In the following table I have gathered the band gap, surface energy and density of states near the Fermi level of 8 films with (111) faces, which were obtained from r2SCAN calculations carried out in VASP.

| crystal | crystal structure | film | band gap (eV) | surface energy (J/m²) | DOS within 0.2 eV of the Fermi level (states/eV per atom) |
|---|---|---|---|---|---|
| AcH2(111) | fluorite | 13.5 Å | 0.0 | 0.633 | 0.304 |
| Ga2Au(111) | antifluorite | 10.5 Å | 0.0 | 0.757 | 0.426 |
| YIn3(111) | Cu3Au type | 5.3 Å | 0.0 | 0.798 | 0.698 |
| MgAg3(111) | Cu3Au type | 4.7 Å | 0.0 | 0.866 | 0.333 |
| TiPt3(111) | Cu3Au type | 13.5 Å | 0.0 | 1.825 | 0.375 |
| Pt3Rh(111) | Cu3Au type | 6.7 Å | 0.0 | 1.863 | 2.123 |
| HfRh3(111) | Cu3Au type | 6.7 Å | 0.0 | 2.356 | 1.007 |
| Ru(111) | fcc | 4.4 Å | 0.0 | 2.382 | 1.279 |

Crystals with a higher density of states near the Fermi level tend to have a higher surface energy as well, although this is a general tendency and not a strict rule. When Ga2Au(111) and MgAg3(111) are compared, the tendency is reversed: Ga2Au(111) has the higher density of states near the Fermi level, 0.426 states/eV per atom against 0.333 states/eV per atom, yet its surface energy is lower, 0.757 J/m² against 0.866 J/m². The surface energy ranges from 0.633 J/m² for AcH2(111), which has the lowest surface energy, up to 2.382 J/m² for Ru(111), which has the highest surface energy.